## Crystals of space group R-3m: calculated mean nearest-neighbour distance and density

The mean nearest-neighbour distance and density reported here for 17 crystals of space group R-3m are calculated values. I obtained them with PBE, as implemented in VASP 6.6.1, and list them in the table. The mean atomic mass follows from the formula and does not depend on the calculations.

```
crystal     mean nearest-neighbour distance (Å)  density (g/cm³)  mean atomic mass (u)
Li3InO2                                  1.9282              3.0                 27.94
Al6As2C3                                 2.1307              3.4                 31.62
Li4ICl3                                  2.6691              2.8                 32.63
LaLuH6                                   2.1996              7.1                 39.99
Co4RuSi10                                2.3129              5.2                 41.18
Y4Zr3HfO14                               2.1377              5.9                 46.90
HfAlC2                                   2.2334              8.4                 57.37
NdCuO2                                   1.9626              5.8                 59.95
PbSb2O6                                  2.0661              7.5                 60.75
Ni2PI                                    2.4397              6.9                 68.81
Hf3Ti2N5                                 2.2043             10.7                 70.12
HgSn3S4                                  2.8793              5.9                 85.62
Sn3PbS4                                  2.9354              5.6                 86.45
Zr3Hf2Se10                               2.6842              7.0                 94.69
EuPbS2                                   2.9569              6.6                105.82
AgSn2                                    3.0630              7.8                115.10
Sn4Te3Se                                 3.1431              6.2                117.08
```

In this set, the mean nearest-neighbour distance is largest for Sn4Te3Se and smallest for Li3InO2, at 3.1431 Å and 1.9282 Å respectively. As a rule, though not without exception, a crystal with a larger mean nearest-neighbour distance also has a higher mean atomic mass here. I find a departure from this tendency in Li4ICl3 and PbSb2O6. The mean nearest-neighbour distance is 2.6691 Å for Li4ICl3 and 2.0661 Å for PbSb2O6, so it is larger for Li4ICl3, yet the mean atomic mass of Li4ICl3, 32.63 u, is lower than the 60.75 u of PbSb2O6.